For 12 crystals of two elements, we calculated quasiparticle mass enhancement and maximum lasting d-shell moment with PBEsol+DMFT as implemented in w2dynamics, and the results are collected below. Before these calculations, the crystal structures were relaxed with a different method, r2SCAN+D3(BJ). DMFT describes the paramagnet at 600 K.

```json
[
  {"crystal": "TiSe2", "structure": "Pa-3", "mass enhancement": 1.2, "max. lasting moment of a d shell (μB)": 0.20},
  {"crystal": "NbSe2", "structure": "P6_3/mmc", "mass enhancement": 1.2, "max. lasting moment of a d shell (μB)": 0.28},
  {"crystal": "NbS2", "structure": "Cmcm", "mass enhancement": 1.2, "max. lasting moment of a d shell (μB)": 0.26},
  {"crystal": "NbO2", "structure": "Cm", "mass enhancement": 1.2, "max. lasting moment of a d shell (μB)": 0.20},
  {"crystal": "TiTe2", "structure": "CdI2 type", "mass enhancement": 1.1, "max. lasting moment of a d shell (μB)": 0.13},
  {"crystal": "NbS2", "structure": "CdI2 type", "mass enhancement": 1.1, "max. lasting moment of a d shell (μB)": 0.15},
  {"crystal": "TiSe2", "structure": "R-3m", "mass enhancement": 1.1, "max. lasting moment of a d shell (μB)": 0.06},
  {"crystal": "NiS2", "structure": "P6_3mc", "mass enhancement": 1.1, "max. lasting moment of a d shell (μB)": 0.05},
  {"crystal": "TiTe3", "structure": "P2_1/m", "mass enhancement": 1.1, "max. lasting moment of a d shell (μB)": 0.04},
  {"crystal": "RuS4", "structure": "C2/c", "mass enhancement": 1.1, "max. lasting moment of a d shell (μB)": 0.11},
  {"crystal": "PdS2", "structure": "CdI2 type", "mass enhancement": 1.0, "max. lasting moment of a d shell (μB)": 0.04},
  {"crystal": "PdSe2", "structure": "CdI2 type", "mass enhancement": 1.0, "max. lasting moment of a d shell (μB)": 0.02}
]
```

There is a clear tendency in the table for a larger maximum lasting d-shell moment to come with a larger quasiparticle mass enhancement. A mean maximum lasting d-shell moment of 0.22 μB holds for the 4 crystals that contain niobium, while the rest average 0.08 μB. The maximum lasting d-shell moment runs from 0.02 μB for PdSe2 up to 0.28 μB for NbSe2.